**Crystals that contain magnesium, calculated shortest interatomic distance and volume per atom**

Calculations with LDA in the unnamed plane-wave code gave the shortest interatomic distance and volume per atom of 7 crystals that contain magnesium, which are listed here.

| crystal | structure | shortest distance (Å) | volume per atom (Å³) |
|---|---|---|---|
| Mg2Sn | Fm-3m | 2.885 | 24.7 |
| MgTe | zinc blende | 2.757 | 32.3 |
| MgTe | wurtzite | 2.757 | 32.3 |
| Mg2Ge | antifluorite | 2.722 | 20.7 |
| MgSe | rock salt | 2.696 | 19.6 |
| MgS | rock salt | 2.565 | 16.9 |
| MgO | rock salt | 2.080 | 9.0 |

The shortest interatomic distance ranges from 2.080 Å for MgO to 2.885 Å for Mg2Sn. Crystals with a larger shortest interatomic distance tend to have a larger volume per atom. The tendency does not hold for Mg2Sn and MgTe (zinc blende). The shortest interatomic distance of Mg2Sn is larger, 2.885 Å against 2.757 Å, but its volume per atom, 24.7 Å³, is smaller than that of MgTe (zinc blende), 32.3 Å³. In the series MgO 2.080 Å, MgS 2.565 Å, MgSe 2.696 Å, one element is replaced by the next one down its group, and the shortest interatomic distance rises at each step.